Table of computed formation energy, mean nearest-neighbour distance and band gap for crystals that contain iodine

The table below lists the formation energy, mean nearest-neighbour distance and band gap of 15 crystals that contain iodine. All values were calculated with PBE in GPAW.

```
crystal      structure  formation energy (eV/atom)  mean nearest-neighbour distance (Å)  band gap (eV)
Pb3As4P2I4        P3m1                      0.1275                               2.5488          0.000
CoPtAsI           P3m1                      0.1042                               2.5364          0.000
InTlAsI           Fmmm                     −0.1977                               2.9825          0.000
Ba3As4P2I4        P3m1                     −0.4866                               2.7343          0.000
Nb2Se8I           I422                     −0.5959                               2.5345          0.000
Pb2SbI            P3m1                     −0.2775                               3.1871          0.374
LiCuHgI4          P222                     −0.6607                               2.7044          0.746
Cu2IF           Pmc2_1                     −0.5751                               2.2054          1.126
CaZnAsI           Pmm2                     −0.7590                               2.6832          1.138
Cs2GaTlI3F3        R3m                     −1.4979                               2.7900          1.239
Cs3Sb2I9         P-3m1                     −1.0559                               3.2680          1.557
CsGeI3          P2_1/m                     −0.9681                               3.0128          2.451
CsPbIF2           Pmmm                     −2.0388                               2.8496          2.904
CsRb2KI2Br2      I-4m2                     −1.7176                               3.5596          3.826
LiI           wurtzite                     −1.3496                               2.7926          4.382
```

The 5 crystals that contain arsenic have a mean band gap of 0.228 eV, while the remaining crystals have a mean of 1.861 eV. The band gap and the formation energy vary largely in opposite directions: a larger band gap usually coincides with a lower formation energy. One deviation concerns Pb2SbI and Nb2Se8I. The band gap is larger for Pb2SbI, at 0.374 eV against 0.000 eV, but the formation energy of Pb2SbI, −0.2775 eV/atom, is higher than that of Nb2Se8I, −0.5959 eV/atom.